Table of maximum atomic spin moments, crystals that contain lanthanum

For 14 crystals that contain lanthanum, maximum atomic spin moments were calculated with r2SCAN, using VASP 6.6.1. The results are tabulated below. All structures were relaxed with PBEsol before these calculations. Unlike the other columns, mean atomic mass is fixed by the formula.

| crystal | structure | mean atomic mass (u) | max. spin moment of an atom (μB) |
|---|---|---|---|
| La4NiCuO8 | Cmmm | 57.6 | 0.441 |
| LaFe4Sb12 | Im-3 | 107.3 | 0.484 |
| La2ScTiO6 | Pm | 46.7 | 0.499 |
| LaCo2P2 | I4/mmm | 63.7 | 0.581 |
| CaLaNi2O6 | Fm-3m | 39.2 | 0.672 |
| LaRu2BiO6 | R32 | 64.6 | 0.769 |
| LaCeH4 | R-3m | 47.2 | 0.925 |
| NaLaRu2O6 | P4/mmm | 46.0 | 1.384 |
| LaNdCuO4 | I4mm | 58.7 | 2.537 |
| LaFe2BiO6 | P4/mmm | 55.6 | 3.374 |
| LaNdFeO4 | I4mm | 57.6 | 3.378 |
| LaFe2SbO6 | R32 | 46.8 | 3.785 |
| La3Mn3Al2C2 | P-4m2 | 66.0 | 3.868 |
| La2CrFeO6 | R-3 | 48.2 | 4.015 |

The table gives no clear connection between maximum atomic spin moment and mean atomic mass. For the 5 crystals that contain iron, the mean maximum atomic spin moment comes to 3.007 μB. The other crystals give 1.297 μB. Of all entries, La2CrFeO6 shows the largest maximum atomic spin moment (4.015 μB) and La4NiCuO8 the smallest (0.441 μB).